The following table collects densities of states near the Fermi level for 15 crystals that contain tin. These are calculated values, obtained with SCAN using VASP. These calculations start from structures that had been relaxed with r2SCAN, not with the method used for the values themselves. The mean atomic mass follows from the formula alone, so it is not among the calculated results.

\begin{tabular}{lrrr}
\hline
crystal & structure & DOS within 0.2 eV of the Fermi level (states/eV per atom) & mean atomic mass (u) \\
\hline
Nb6AlSn & Pm-3 & 1.33 & 88 \\
Ca2NbSnO6 & I4/m & 0.58 & 39 \\
Pt4GeSn & P-6m2 & 0.52 & 162 \\
Ca3Hf3Sn2C2 & P-4m2 & 0.51 & 92 \\
Ni6Sn2BiSb & Pmm2 & 0.50 & 92 \\
Au3PdSn & P3m1 & 0.40 & 163 \\
MnCu2Sn & Cmcm & 0.40 & 75 \\
MgGe2SnSb4 & Cm & 0.36 & 97 \\
CuAuSn2 & Pnnm & 0.31 & 124 \\
Cu3AuSn4 & P-3m1 & 0.31 & 108 \\
AuSn & NiAs type & 0.31 & 158 \\
Au5Sn & R32 & 0.27 & 184 \\
CuAg2Sn & P2\_1/m & 0.24 & 99 \\
Ge2Sn5C3 & P3m1 & 0.16 & 77 \\
SiGeSn & Imm2 & 0.05 & 73 \\
\hline
\end{tabular}

- Of all the crystals listed, Nb6AlSn has the highest density of states near the Fermi level, at 1.33 states/eV per atom. The lowest density of states near the Fermi level belongs to SiGeSn, at 0.05 states/eV per atom.
- Knowing the density of states near the Fermi level of a crystal here tells us little about its mean atomic mass.
- Although Pt4GeSn and Ca3Hf3Sn2C2 differ little in density of states near the Fermi level (0.52 states/eV per atom against 0.51 states/eV per atom), their mean atomic masses are clearly apart: 162 u against 92 u.